Table of densities of states near the Fermi level, crystals that contain copper

We calculated densities of states near the Fermi level for 12 crystals that contain copper. The runs used HSEsol in the unnamed plane-wave code. Results are in the table. Geometry relaxation was done with a different method, r2SCAN, before these calculations. Mean atomic mass is included for reference. It is derived from the formula alone.

\begin{tabular}{lrr}
\hline
crystal & mean atomic mass (u) & DOS within 0.2 eV of the Fermi level (states/eV per atom) \\
\hline
Ti3Cu2 (I4/mmm) & 54.14 & 0.77 \\
Ti5Al4Cu (P4/mmm) & 41.08 & 0.56 \\
V3Cu2 (I4/mmm) & 55.98 & 0.51 \\
Nb3Cu2 (I4/mmm) & 81.16 & 0.48 \\
Ta3Cu2 (I4/mmm) & 133.99 & 0.43 \\
TiAl2NiCu4 (Pmmm) & 51.84 & 0.40 \\
Al4Ni5Cu (P4/mmm) & 46.49 & 0.31 \\
InCuAu2 (P4/mmm) & 143.08 & 0.24 \\
Cu3Sn (Pmmn) & 77.34 & 0.22 \\
Al4CuRh5 (P4/mmm) & 68.60 & 0.19 \\
Al4CuIr5 (P4/mmm) & 113.26 & 0.17 \\
Ca2CuO3 (Immm) & 31.95 & 0.09 \\
\hline
\end{tabular}

In this table the mean atomic mass and the density of states near the Fermi level show no clear relation.